The following table gives calculated values for the shear modulus, Debye temperature, bulk modulus and minimum optical phonon frequency of 16 crystals of space group Imm2. All values come from Stillinger-Weber calculations performed in LAMMPS.

```
crystal,shear modulus (GPa),elastic Debye temperature (K),bulk modulus (GPa),min. optical phonon at Γ (cm⁻¹)
ZnHg4Te5,15.4,148.11,44,33
CdHg4Te5,15.4,146.96,42,33
ZnHg2Te3,15.9,154.67,45,47
ZnHg2Te2Se,17.2,164.20,49,47
Hg5TeSe4,17.5,158.40,49,36
Zn2HgTe3,17.8,176.67,48,54
Cd4HgTe5,18.7,177.22,43,40
Zn4HgTe5,19.0,189.00,50,40
Hg5TeSeS3,19.1,172.33,57,36
Cd5Hg2Te6Se,19.2,178.60,44,30
ZnCd4Te3Se2,23.2,213.31,48,42
ZnCdHgSe3,25.1,220.07,57,60
CdHg4S5,27.2,222.64,67,50
Zn5TeSe3S,31.5,288.90,77,57
Zn3TeSe2,33.1,283.17,75,90
Cd2HgS3,35.2,279.46,63,86
```

As a rule, those crystals whose shear modulus is higher also have a Debye temperature that is higher. Not every crystal fits. Hg5TeSeS3 has a higher shear modulus than Cd4HgTe5 (19.1 GPa against 18.7 GPa), but a lower Debye temperature (172.33 K against 177.22 K). At the upper end of the range of Debye temperatures stands Zn5TeSe3S with 288.90 K, and at the lower end CdHg4Te5 with 146.96 K.